The following data cover 9 crystals of space group Cmmm that contain oxygen. For each crystal they give the effective hole mass and lattice parameter a, calculated with vdW-DF-cx in SIESTA 5.4.2.

\begin{tabular}{lrr}
\hline
crystal & hole mass (mₑ) & a (Å) \\
\hline
NbBiO4 & 0.377 & 7.239 \\
TaBiO4 & 0.408 & 7.247 \\
BiSbO4 & 0.701 & 7.185 \\
LiLa4AuO8 & 1.176 & 5.409 \\
SiGeO4 & 1.272 & 6.098 \\
SnSiO4 & 1.444 & 6.310 \\
LiLa4AgO8 & 1.475 & 5.402 \\
HfSiO4 & 1.628 & 6.340 \\
LiLa4CuO8 & 1.803 & 5.263 \\
\hline
\end{tabular}

In most cases, a larger effective hole mass goes with a smaller lattice parameter a. HfSiO4 runs against this tendency when compared with LiLa4AuO8. Its effective hole mass is larger, with 1.628 mₑ as opposed to 1.176 mₑ. Its lattice parameter a, however, is larger, with 6.340 Å as opposed to 5.409 Å. The mean effective hole mass is 0.495 mₑ over the 3 crystals that contain bismuth. Over all other crystals it is 1.466 mₑ. In the series LiLa4CuO8 1.803 mₑ, LiLa4AgO8 1.475 mₑ, LiLa4AuO8 1.176 mₑ, one element moves down a group while the rest stays fixed. The effective hole mass falls at every step. Across the table, the effective hole mass is largest for LiLa4CuO8 and smallest for NbBiO4. The two values are 1.803 mₑ and 0.377 mₑ.